**Shear modulus, elastic constant C13 and elastic constant C11 across crystals of three elements**

Using UPET 0.3.1 with PET-MAD-S 1.6, we obtained the shear modulus, elastic constant C13 and elastic constant C11 of 7 crystals of three elements, listed in the table below.

```
crystal,shear modulus (GPa),C13 (GPa),C11 (GPa)
K6MgTe4 (P6_3mc),7,12,28
NaGaTe2 (I4/mcm),11,10,33
Sn3Te2S (I4/mmm),20,10,69
SrAl2Ga2 (P-3m1),19,36,82
Ga2SbAs (R3m),34,28,106
ZrSi2C3 (P3m1),64,84,345
NbMoC2 (P4/mmm),121,111,399
```

The elastic constant C11 spans from 28 GPa for K6MgTe4 to 399 GPa for NbMoC2. Crystals with a higher elastic constant C11 mostly have a higher shear modulus as well. SrAl2Ga2 and Sn3Te2S go against this tendency. SrAl2Ga2 has the higher elastic constant C11 (82 GPa against 69 GPa), yet its shear modulus, 19 GPa, is lower than that of Sn3Te2S, 20 GPa. Among the 3 crystals that contain tellurium, the elastic constant C11 averages 43 GPa. Outside this group the average is 233 GPa.